## Maximum zone-centre phonon frequency without LO shift, minimum optical phonon frequency and mean nearest-neighbour distance of crystals that contain iron

For 10 crystals that contain iron we have calculated the maximum zone-centre phonon frequency without LO shift, minimum optical phonon frequency and mean nearest-neighbour distance with SevenNet-l3i5, and the runs were done in SevenNet 0.13.0. The results are tabulated below.

| crystal | max. phonon at Γ, no LO shift (cm⁻¹) | min. optical phonon at Γ (cm⁻¹) | mean nearest-neighbour distance (Å) |
|---|---|---|---|
| TaFeSb (half-Heusler) | 206.8 | 126 | 2.579 |
| CrFeCu2Sb2 (P4mm) | 218.2 | 62 | 2.674 |
| Zn2FeSi (Heusler) | 245.8 | 117 | 2.640 |
| FePt5 (P-3m1) | 247.9 | 33 | 2.660 |
| GaFe3 (Cu3Au type) | 251.0 | 161 | 2.583 |
| MnFeCo3Ni3 (P4mm) | 256.6 | 131 | 2.456 |
| Fe2NiRu (P2/m) | 277.0 | −35 | 2.517 |
| ZrFeP (P-62m) | 380.3 | 126 | 2.481 |
| LiAlFe4Se8 (F-43m) | 390.4 | 43 | 2.425 |
| La2FeCoO6 (P4/mmm) | 609.6 | −25 | 2.101 |

There is a general tendency in the table for a larger mean nearest-neighbour distance to go with a lower maximum zone-centre phonon frequency without LO shift, although it does not hold for every pair. Compare FePt5 and TaFeSb. Although FePt5 has the larger mean nearest-neighbour distance (2.660 Å, with 2.579 Å for TaFeSb), its maximum zone-centre phonon frequency without LO shift is higher, at 247.9 cm⁻¹ against 206.8 cm⁻¹. For maximum zone-centre phonon frequency without LO shift, the extremes are La2FeCoO6 at 609.6 cm⁻¹ and TaFeSb at 206.8 cm⁻¹, the former being the highest and the latter the lowest in the set. A minus sign on a phonon frequency in this table marks it as imaginary, and a structure with such a frequency is not stable in this form.